Unnamed-code calculations at the rVV10 level were carried out for 6 crystals of space group Cmcm that contain selenium, and the resulting mean nearest-neighbour distance and band gap are tabulated below. The column of mean atomic masses is taken from the formulas and does not stem from the calculations.

| crystal | mean atomic mass (u) | mean nearest-neighbour distance (Å) | band gap (eV) |
|---|---|---|---|
| SnSe | 99 | 2.7661 | 0.5 |
| PbSe | 143 | 2.8788 | 0.7 |
| MoSe3 | 83 | 2.4213 | 0.0 |
| WSe3 | 105 | 2.4177 | 0.0 |
| TaSe5 | 96 | 2.5812 | 0.0 |
| Pb3SeO6 | 80 | 2.0019 | 1.7 |

For these crystals, the band gap cannot be judged from the mean atomic mass, as no clear trend is seen.